### Sheets that contain niobium: energy above the bulk, mean nearest-neighbour distance and electron affinity

For 8 sheets that contain niobium, we calculated the energy above the bulk, mean nearest-neighbour distance and electron affinity. The calculations used PBE+D3(BJ) and were carried out in GPAW.

```
crystal            form  energy above the bulk (J/m²)  mean nearest-neighbour distance (Å)  electron affinity (eV)
Nb2O5          2 layers                           0.5                               1.8284                   6.419
NbBiSe2S2  single layer                           0.4                               2.5228                   5.263
Nb4SiTe4   single layer                           0.5                               2.6797                   4.713
NbAlBr2N2      2 layers                           0.4                               2.1889                   4.421
NbReWS6    single layer                           0.5                               2.4030                   4.335
Nb3Br8         2 layers                           0.3                               2.6205                   4.268
NbSe2Br2   single layer                           0.3                               2.5442                   4.144
NbS2Cl2        2 layers                           0.3                               2.3282                   4.046
```

In most cases, the crystals with the higher energy above the bulk also show the larger electron affinity. NbReWS6 and NbBiSe2S2 break the pattern. The energy above the bulk of NbReWS6, 0.5 J/m², is higher than the 0.4 J/m² of NbBiSe2S2. Even so, its electron affinity is smaller: 4.335 eV against 5.263 eV. Split the table in two. The 3 crystals that contain bromine average 4.278 eV in electron affinity, and the remaining ones average 4.955 eV. The electron affinity spans a range from 4.046 eV for NbS2Cl2 to 6.419 eV for Nb2O5.